The table lists the density, mean nearest-neighbour distance, net spin moment per atom and formation energy of 8 crystals of space group P3m1, calculated with rev-vdW-DF2 in VASP.

| crystal | density (g/cm³) | mean nearest-neighbour distance (Å) | net moment per atom (μB) | formation energy (eV/atom) |
|---|---|---|---|---|
| NbReMo2S8 | 5.6 | 2.423 | 0.03 | -0.9189 |
| TiSi3SnC3 | 4.5 | 2.030 | 0.04 | 0.0071 |
| VW3Te4Se4 | 8.7 | 2.615 | 0.07 | -0.3291 |
| Ti2VSe4S2 | 4.8 | 2.472 | 0.11 | -1.0991 |
| ZrHfVS6 | 4.6 | 2.496 | 0.11 | -1.4252 |
| VMoSnSe6 | 6.2 | 2.596 | 0.12 | -0.4080 |
| MnIn2GeTe5 | 6.4 | 2.872 | 0.47 | -0.1469 |
| CrTeSe | 6.3 | 2.544 | 0.78 | -0.3019 |

A larger mean nearest-neighbour distance usually goes with a higher density in this set. ZrHfVS6 and NbReMo2S8 go the other way. ZrHfVS6 has the larger mean nearest-neighbour distance, 2.496 Å against 2.423 Å, and still its density is lower, 4.6 g/cm³ against 5.6 g/cm³. For the 3 crystals that contain tellurium, the density averages 7.1 g/cm³. The rest average 5.1 g/cm³.